## Crystals of three elements, with calculated refractive index at 193 nm, minimum direct gap and reflectance at 589 nm

Listed here are 6 crystals of three elements together with their refractive index at 193 nm, minimum direct gap and reflectance at 589 nm. The values were computed with r2SCAN in VASP. The structures used were those relaxed previously with r2SCAN+rVV10, a separate method.

| crystal | refractive index at 193 nm | minimum direct gap (eV) | reflectance at 589 nm (%) |
|---|---|---|---|
| Sc2Ge2O5 (P-3m1) | 1.856 | 1.1 | 22 |
| Lu2Ge2O5 (P-3m1) | 1.962 | 1.0 | 22 |
| Ga2PN (Amm2) | 1.844 | 0.2 | 29 |
| Al2PN (Amm2) | 2.310 | 0.7 | 25 |
| B2PN (Amm2) | 2.168 | 1.2 | 30 |
| In2Ge2O5 (P-3m1) | 1.399 | 0.6 | 26 |

The series B2PN 30 %, Al2PN 25 %, Ga2PN 29 % replaces one element by the next heavier member of its group each time. The reflectance at 589 nm does not change in one direction along it. In this table the reflectance at 589 nm and the minimum direct gap show no clear relation.